The table below lists the density and shear modulus of 18 crystals of space group Cmmm that contain oxygen. All values were calculated with PET-OMAD-S in UPET.

```
crystal,density (g/cm³),shear modulus (GPa)
WMoO5,4.9,55.56
NbBiO4,7.2,59.99
W2MoS6O3,4.3,62.03
BiVO4,7.1,68.71
VGaO4,5.2,92.46
TiWO4,7.6,94.22
ZrGeO4,5.7,103.32
Re2MoO9,5.8,111.58
ReWO6,6.6,112.38
ZrSiO4,4.9,125.03
WMoO4,8.7,128.90
Zr4C3O,6.9,135.03
Si2GeSnO8,5.6,142.93
Hf4C3O,13.2,150.40
MoSiO4,5.6,158.82
WSi3O8,6.3,159.51
V4C3O,6.0,159.81
Si3SnO8,5.2,160.18
```

Across the table, the density did not follow the shear modulus in any clear way. Averaged over the 3 crystals that contain carbon, the density was 8.7 g/cm³. For the other crystals it was 6.0 g/cm³.